Given: the longitudinal speed of sound, shear modulus, effective electron mass and effective hole mass of 9 crystals that contain bismuth, as calculated with r2SCAN in VASP.

| crystal | longitudinal speed of sound (km/s) | shear modulus (GPa) | electron mass (mₑ) | hole mass (mₑ) |
|---|---|---|---|---|
| Ca4Bi2O (I4/mmm) | 4.23 | 33.9 | 0.2 | 0.230 |
| Sr6BiAsN2 (Fm-3m) | 4.57 | 41.4 | 0.2 | 0.247 |
| Sr6BiPN2 (Fm-3m) | 4.69 | 41.8 | 0.3 | 0.267 |
| BiCN2F (Cmcm) | 4.32 | 41.4 | 0.5 | 0.585 |
| Ba2BiAsO6 (Fm-3m) | 5.63 | 71.4 | 0.3 | 0.721 |
| NbFeBi (half-Heusler) | 4.75 | 62.6 | 0.4 | 0.958 |
| YBi2ClO4 (P4/mmm) | 4.20 | 41.0 | 0.3 | 0.963 |
| KMgBiH6 (P3m1) | 2.44 | 6.7 | 0.8 | 1.107 |
| BiO2 (C2/c) | 3.92 | 46.3 | 0.7 | 2.035 |

Crystals with a higher longitudinal speed of sound mostly have a higher shear modulus. An exception: Sr6BiAsN2 has a higher longitudinal speed of sound than BiO2 (4.57 km/s against 3.92 km/s), and still its shear modulus of 41.4 GPa is lower than that of BiO2, 46.3 GPa. The highest shear modulus belongs to Ba2BiAsO6, at 71.4 GPa, and the lowest shear modulus to KMgBiH6, at 6.7 GPa.